# Calculated maximum atomic spin moment and gap between filled and empty levels of point defects in crystals that contain selenium

The table below lists the maximum atomic spin moment and gap between filled and empty levels of 9 point defects in crystals that contain selenium, as calculated with mBJ in VASP 6.6.1. A prior relaxation with PBEsol provided the crystal structures on which these calculations are based.

| crystal | crystal structure | defect | max. spin moment of an atom (μB) | gap between filled and empty levels (eV) |
|---|---|---|---|---|
| K2Se | I4/mmm | K vacancy, +1.5% biaxial strain in the (001) plane, cell of 23 atoms | 0.2 | 0.00 |
| Y2CdSe4 | I4_1/amd | As-doped, cell of 28 atoms | 0.4 | 0.41 |
| BeSe | zinc blende | H interstitial, cell of 55 atoms | 0.3 | 0.85 |
| Zn4SeS3 | Pmm2 | As-doped, cell of 32 atoms | 0.3 | 0.59 |
| Zn3HgSe2S2 | Amm2 | 12.5% Sb | 0.3 | 0.02 |
| Al2GaInSe6 | P1 | 16.7% Ti | 0.8 | 1.07 |
| VTl3Se4 | I-43m | I-doped, cell of 32 atoms | 1.0 | 0.00 |
| Mg8SeS7 | P3m1 | 4.76% P | 0.4 | 0.00 |
| In2CdSe4 | P-42m | Na-doped, +1% biaxial strain in the (001) plane, cell of 28 atoms | 0.1 | 0.00 |

Within this set of crystals, the maximum atomic spin moment does not depend on the gap between filled and empty levels in any evident manner.